Table of mean nearest-neighbour distance and work function for films that contain hafnium

Here are 15 films that contain hafnium. The mean nearest-neighbour distance and work function in each row come from PBE calculations run in VASP 6.6.1.

```
crystal	crystal structure	film	mean nearest-neighbour distance (Å)	work function (eV)
ZrHf(11-20)	WC type	8.0 Å	3.03	3.126
Hf2Cu(001)	I4/mmm	22.3 Å	2.83	3.907
HfZnSb2(11-20)	R3m	9.0 Å	2.81	4.543
HfTaSi4(001)	–	9 Å, Hf at the surface	2.60	3.664
HfNiSn(110)	half-Heusler	6.5 Å	2.59	4.294
HfPtSi(001)	Pnma	15.1 Å	2.56	4.144
HfNi3(0001)	P6_3/mmc	8.6 Å	2.55	4.753
HfPtSi2(010)	Pmc2_1	6.8 Å	2.52	3.428
HfPdSi(001)	Pnma	3.8 Å	2.48	3.568
HfMoP2(010)	Imm2	5.1 Å	2.45	4.330
HfTaWC3(001)	–	10 Å, W at the surface	2.19	4.687
HfNbC2(11-20)	R-3m	8.0 Å	2.17	3.607
HfNb2N3(10-10)	–	8 Å, Hf at the surface	2.17	3.864
Hf3TiCN3(110)	P4mm	9.0 Å	2.14	2.521
HfSn3O8(010)	Cmmm	3.4 Å	2.05	5.990
```

The mean nearest-neighbour distance ranges from 2.05 Å for HfSn3O8(010) up to 3.03 Å for ZrHf(11-20). In this table the work function and the mean nearest-neighbour distance show no clear relation.